# Results for crystals that contain silicon: effective hole mass and band gap

Calculated effective hole mass and band gap for 14 crystals that contain silicon are tabulated here. Method: TASK, program: GPAW 26.7.0. The crystal structures had been relaxed with PBEsol before these calculations. The mean atomic mass follows directly from the formula and is not a calculated value.

| crystal | hole mass (mₑ) | band gap (eV) | mean atomic mass (u) |
|---|---|---|---|
| SnSiO4 (Cmmm) | 1.4 | 3.9 | 35 |
| HfSi2SnO8 (Immm) | 1.8 | 4.3 | 40 |
| HfSi2SnO8 (Pmmm) | 1.7 | 3.5 | 40 |
| ZrHfSiGeO8 (Pm) | 1.9 | 3.8 | 42 |
| Si5Sn (P3m1) | 0.2 | 0.5 | 43 |
| TiNiSi (half-Heusler) | 0.9 | 1.0 | 45 |
| MgSiSbN (P3m1) | 0.2 | 1.2 | 47 |
| Si4GeSn (I-4m2) | 0.2 | 0.7 | 51 |
| Si4GePb (Imm2) | 0.1 | 0.4 | 65 |
| Mg2HfSiAs4 (I-4) | 1.4 | 1.8 | 69 |
| Cu2HgSiTe3S (Cm) | 0.2 | 0.5 | 96 |
| Ag2HgSiTe3S (Cm) | 0.3 | 1.0 | 107 |
| Au2HgSiTe3S (Cm) | 0.2 | 0.6 | 130 |
| HfPtSi (half-Heusler) | 0.4 | 1.6 | 134 |

Crystals with a larger effective hole mass mostly have a larger band gap. HfSi2SnO8 (Pmmm) and SnSiO4 run against this: HfSi2SnO8 (Pmmm) has the larger effective hole mass (1.7 mₑ against 1.4 mₑ), yet its band gap is smaller, 3.5 eV against 3.9 eV.